Table of volume per atom, formation energy and density: crystals of three elements

Here are the volume per atom, formation energy and density of 12 crystals of three elements. None of these values is taken from experiment: each comes from my own SevenNet-0 calculation in SevenNet.

```
crystal   structure  volume per atom (Å³)  formation energy (eV/atom)  density (g/cm³)
Cd5Te4Se        R3m                  35.1                      -0.506            5.445
K2MgCl4      I4/mmm                  28.3                      -2.006            2.050
Ga3As2P        Imm2                  22.7                      -0.376            4.757
In4AsP3        R-3m                  21.7                      -0.053            5.995
AlGa3P4         R3m                  20.9                      -0.482            3.580
BaSeO4        F-43m                  18.9                      -1.537            4.094
ZrSi2O6        C222                  17.7                      -2.933            2.541
HfMnW          Imma                  16.5                      -0.246           14.008
MnInNi2    P4_2/mmc                  14.1                      -0.073            8.479
MgSn2O5        Cmcm                  13.5                      -1.926            5.241
LiNbO3          R3c                  11.1                      -2.512            4.409
TiRuO4         Cmmm                  10.8                      -1.979            5.431
```

Crystals with a higher formation energy mostly have a higher density as well. The tendency does not hold for AlGa3P4 and TiRuO4: although the formation energy of AlGa3P4 (-0.482 eV/atom) is higher than that of TiRuO4 (-1.979 eV/atom), the density of AlGa3P4 (3.580 g/cm³) is lower than that of TiRuO4 (5.431 g/cm³). The same happens for Ga3As2P and Cd5Te4Se. Of the two, Ga3As2P has the higher formation energy (-0.376 eV/atom, compared with -0.506 eV/atom for Cd5Te4Se), and still its density, 4.757 g/cm³, is lower than the 5.445 g/cm³ I get for Cd5Te4Se. I find the highest density for HfMnW (14.008 g/cm³) and the lowest for K2MgCl4 (2.050 g/cm³).